Below are volume per atom and maximum atomic spin moment of 8 crystals of space group Cmmm that contain iron. All values come from PBEsol calculations in VASP.

```
crystal,volume per atom (Å³),max. spin moment of an atom (μB)
Fe5Co3Ni2,10.790,2.516
Fe2GeO,11.492,2.445
Fe7NiPt8,13.330,2.901
FeNi7,10.473,2.741
Ba2FeSnO6,13.159,3.214
TlFe2,14.749,2.330
MnFe7,10.792,2.141
MnFe2Ni2Pt3,12.830,3.187
```

TlFe2 has the largest volume per atom in the table, 14.749 Å³. The smallest volume per atom, 10.473 Å³, belongs to FeNi7. In this set, the volume per atom does not follow the maximum atomic spin moment in any clear way.